## Calculated densities for crystals of two elements

For 15 crystals of two elements, the densities below were calculated with r2SCANh in VASP 6.6.1. Mean atomic masses are taken from the formula and were not calculated.

\begin{tabular}{lrrr}
\hline
crystal & structure & mean atomic mass (u) & density (g/cm³) \\
\hline
SiC & wurtzite & 20.05 & 3.24 \\
KCl & zinc blende & 37.27 & 1.44 \\
ZnS & zinc blende & 48.72 & 4.14 \\
SrO & P6\_3/mmc & 51.81 & 4.24 \\
SrCl2 & fluorite & 52.84 & 3.08 \\
CaSe & zinc blende & 59.52 & 2.80 \\
ZnSe & zinc blende & 72.18 & 5.27 \\
CsCl & CsCl type & 84.18 & 3.95 \\
CdSe & zinc blende & 95.69 & 5.49 \\
GaSb & zinc blende & 95.74 & 5.55 \\
TlB & zinc blende & 107.59 & 8.82 \\
WSe2 & P6\_3/mmc & 113.93 & 9.16 \\
PtSe2 & CdI2 type & 117.67 & 8.86 \\
CdTe & zinc blende & 120.00 & 5.65 \\
PbTe & rock salt & 167.40 & 8.02 \\
\hline
\end{tabular}

The density is highest for WSe2 (9.16 g/cm³) and lowest for KCl (1.44 g/cm³). Crystals with a higher density mostly have a higher mean atomic mass. Compare ZnS and CaSe: the density is 4.14 g/cm³ against 2.80 g/cm³, the mean atomic mass 48.72 u against 59.52 u, so ZnS combines a higher density with a mean atomic mass that is lower. Why CaSe is less dense than ZnS: its volume per atom is 35.3 Å³, against 19.6 Å³. This more than offsets its heavier atoms, as density equals mean atomic mass divided by volume per atom. Another pair runs against the tendency: WSe2 has the higher density (9.16 g/cm³, against 8.02 g/cm³ for PbTe) but the lower mean atomic mass (113.93 u, against 167.40 u). PbTe has heavier atoms than WSe2 but is still less dense. The cause is the larger room each atom of PbTe takes up, 34.7 Å³ compared with 20.7 Å³. The 3 crystals that contain chlorine have a mean density of 2.82 g/cm³, the others one of 5.94 g/cm³.